**Tabulated band gaps for crystals that contain selenium**

For 7 crystals that contain selenium, the band gaps were calculated with HSE06@PBE in GPAW, and the results are collected in the following table. The crystal structures had been relaxed beforehand with PBEsol. The mean atomic mass given in the table is not a result of the calculations but follows directly from the formula.

<table>
<tr><th>crystal</th><th>structure</th><th>mean atomic mass (u)</th><th>band gap (eV)</th></tr>
<tr><td>Zn5SeS4</td><td>Cm</td><td>53.4</td><td>3.0</td></tr>
<tr><td>Be4Te3Se</td><td>P-4m2</td><td>62.2</td><td>2.5</td></tr>
<tr><td>Na3SbSe4</td><td>I-43m</td><td>63.3</td><td>1.8</td></tr>
<tr><td>CaY2Te2Se2</td><td>P2/m</td><td>90.1</td><td>1.7</td></tr>
<tr><td>ZnCdSe4</td><td>P2_1/c</td><td>82.3</td><td>1.5</td></tr>
<tr><td>BaTeSe</td><td>Fmmm</td><td>114.6</td><td>1.1</td></tr>
<tr><td>Pb2TeSe</td><td>Pmc2_1</td><td>155.2</td><td>0.5</td></tr>
</table>

The largest band gap in the table is found for Zn5SeS4 (3.0 eV), and the smallest band gap for Pb2TeSe (0.5 eV). Crystals with a higher mean atomic mass tend to have a smaller band gap. An exception is provided by CaY2Te2Se2 and ZnCdSe4. The mean atomic mass is higher for CaY2Te2Se2, at 90.1 u compared with 82.3 u, yet the band gap of CaY2Te2Se2 is larger, at 1.7 eV compared with 1.5 eV.